Calculations with MACE-MPA-0, run in MACE, provide the density, mean nearest-neighbour distance and formation energy of the 11 crystals that contain vanadium in the table below. The calculations do not produce the mean atomic mass. It follows from the formula.

```
crystal               density (g/cm³)  mean nearest-neighbour distance (Å)  mean atomic mass (u)  formation energy (eV/atom)
V2W (cubic Laves)                11.0                                 2.62                    95                     -0.0459
V2MnCoSb2 (R3m)                   7.7                                 2.49                    77                     -0.1155
VFeSb (half-Heusler)              7.8                                 2.51                    76                     -0.1196
V4C (Pm-3m)                       5.7                                 2.15                    43                     -0.1302
HfTiV2Si4 (R3m)                   6.1                                 2.52                    55                     -0.3649
TiVGe (P-62m)                     6.2                                 2.57                    57                     -0.3791
HfV2NiSi4 (Pm)                    6.8                                 2.39                    56                     -0.4467
VS2 (rutile)                      3.7                                 2.30                    38                     -0.7346
HfVSn2S8 (C2/m)                   4.4                                 2.48                    60                     -0.7454
Ti2VC3 (I4/mmm)                   5.2                                 2.11                    30                     -0.7472
TaV2MoP4 (P-6m2)                  7.4                                 2.41                    63                     -0.7791
```

The lowest density belongs to VS2 (3.7 g/cm³), the highest density to V2W (11.0 g/cm³). As a rule, the mean atomic mass is higher where the density is higher. Compare HfTiV2Si4 with HfVSn2S8: the density is 6.1 g/cm³ for HfTiV2Si4 and 4.4 g/cm³ for HfVSn2S8, while the mean atomic mass is 55 u and 60 u. So the crystal with the higher density here has the lower mean atomic mass. Although the atoms of HfVSn2S8 are heavier, it is the less dense of the two, because they take up more room: 22.62 Å³ per atom against 15.06 Å³ for HfTiV2Si4.